The table below lists the effective hole mass and band gap of 18 crystals that contain bismuth. All values were calculated with GLLB-SC in GPAW 26.7.0. The geometries used here come from an earlier relaxation with PBEsol.

| crystal | structure | hole mass (mₑ) | band gap (eV) |
|---|---|---|---|
| Ge2Bi2Te5 | Cm | 0.152 | 0.646 |
| NaBiS2 | I4_1/amd | 0.165 | 1.647 |
| Li3Bi | Fm-3m | 0.259 | 1.150 |
| AgBiS2 | R-3m | 0.293 | 1.278 |
| Sr6BiSbN2 | Fm-3m | 0.295 | 1.539 |
| TlBiI4 | Cmmm | 0.447 | 1.758 |
| Cs2CuBiCl6 | Fm-3m | 0.503 | 2.398 |
| BiSbSe3 | C2 | 0.516 | 1.001 |
| TlBiBr4 | Cmmm | 0.560 | 2.457 |
| K3Bi | Fm-3m | 0.588 | 1.941 |
| LiBiTeSe | Pmn2_1 | 0.634 | 1.524 |
| TlBiCl4 | Cmmm | 0.680 | 3.201 |
| BiSbS3 | C2 | 0.685 | 1.685 |
| GaInBi2S6 | P-6m2 | 0.738 | 1.033 |
| RbBiS2 | R-3m | 0.923 | 2.731 |
| ScAl2BiO6 | I-42m | 1.036 | 4.908 |
| Cs2LiBiBr6 | Fm-3m | 1.559 | 4.830 |
| Li2NbBiO6 | R3 | 3.035 | 3.256 |

Crystals with a larger band gap tend to have a larger effective hole mass as well. The tendency does not hold for TlBiI4 and GaInBi2S6: TlBiI4 has the larger band gap, 1.758 eV against 1.033 eV, but a smaller effective hole mass, 0.447 mₑ against 0.738 mₑ.

The band gap hardly separates TlBiCl4 (3.201 eV) from Li2NbBiO6 (3.256 eV). The effective hole mass does, with 0.680 mₑ against 3.035 mₑ. The effective hole mass decreases at every step of the series TlBiCl4 0.680 mₑ, TlBiBr4 0.560 mₑ, TlBiI4 0.447 mₑ. The effective hole mass ranges from 0.152 mₑ for Ge2Bi2Te5 to 3.035 mₑ for Li2NbBiO6.

Not all of these crystals are necessarily possible to make. Calculations of this kind cannot show this, and some crystals exist only on paper.